**Point defects in crystals that contain bromine: maximum atomic spin moment and gap between filled and empty levels**

This table contains 14 point defects in crystals that contain bromine. Their maximum atomic spin moment and gap between filled and empty levels were computed with PBE in the unnamed plane-wave code.

```
crystal     crystal structure                                                               defect  max. spin moment of an atom (μB)  gap between filled and empty levels (eV)
KBrO3                     R3m                                    Br interstitial, cell of 46 atoms                               0.4                                       0.8
Sc2Br3F3                    –                                    Te-doped, sheet, cell of 32 atoms                               0.4                                       0.7
LiBr                rock salt                                         Br vacancy, cell of 53 atoms                               0.0                                       0.5
SrHBr                  P4/nmm                                            S-doped, cell of 48 atoms                               0.5                                       0.5
Pb2BrClF2                P4mm                                            S-doped, cell of 24 atoms                               0.7                                       0.5
CsKPdBr4                 Pmmm                                         Br vacancy, cell of 27 atoms                               0.5                                       0.4
Cs2SnI3Br3               Fmm2                                           Se-doped, cell of 36 atoms                               0.4                                       0.4
AuBr                     Fddd     S-doped, +2% biaxial strain in the (110) plane, cell of 32 atoms                               0.4                                       0.3
CdBr2                       –                                    In-doped, sheet, cell of 36 atoms                               0.3                                       0.2
PbBr2                       –                                                      6.25% Sb, sheet                               0.2                                       0.1
MnBr2                       –                                                      14.3% Li, sheet                               4.3                                       0.0
Ti2Br3Cl3                   –                                    Sn-doped, sheet, cell of 32 atoms                               0.8                                       0.0
NaLiBrCl                  R3m  S-doped, −1.5% biaxial strain in the (0001) plane, cell of 28 atoms                               0.5                                       0.0
CsCu2Br3                 Cmcm                                         Cs vacancy, cell of 23 atoms                               0.1                                       0.0
```

No clear relation between the maximum atomic spin moment and the gap between filled and empty levels is apparent in this table. Among the crystals listed, MnBr2 with 14.3% Li has the largest maximum atomic spin moment, at 4.3 μB, and the Br vacancy in LiBr the smallest, at 0.0 μB.